**Table of mean nearest-neighbour distance, surface energy and maximum atomic spin moment for films that contain iron**

The table below lists the mean nearest-neighbour distance, surface energy and maximum atomic spin moment of 9 films that contain iron, as calculated with LDA in VASP.

```
crystal           crystal structure    film  mean nearest-neighbour distance (Å)  surface energy (J/m²)  max. spin moment of an atom (μB)
NaFeO2(11-20)                  R-3m   8.6 Å                               1.9542                   1.41                              2.49
RbFeMo2O8(10-10)              P-3m1   9.7 Å                               1.8050                   1.81                              1.22
FeNi2Pt(110)                   Pmmm   6.2 Å                               2.4550                   2.25                              2.84
Fe2CoNi(110)                 P4/mmm   4.0 Å                               2.3186                   2.45                              2.74
FeCoRuSi(110)                 F-43m   8.0 Å                               2.3907                   2.48                              2.74
FeCoNi(100)                    C2/m  11.9 Å                               2.3839                   2.49                              1.69
FeCo(110)                 CsCl type  15.6 Å                               2.3693                   2.80                              2.70
Fe3NiB2(110)                   Fmm2   3.5 Å                               1.9529                   3.09                              2.25
Cr3Fe2(100)                    C2/m  17.1 Å                               2.2929                   3.57                              1.41
```

- When the crystals are compared in pairs, the one with the larger maximum atomic spin moment usually also has the larger mean nearest-neighbour distance.
- This does not hold for NaFeO2(11-20) compared with FeCoNi(100). With a larger maximum atomic spin moment, 2.49 μB versus 1.69 μB, NaFeO2(11-20) nonetheless has a smaller mean nearest-neighbour distance, 1.9542 Å versus 2.3839 Å.
- The mean nearest-neighbour distances range from 1.8050 Å for RbFeMo2O8(10-10) to 2.4550 Å for FeNi2Pt(110).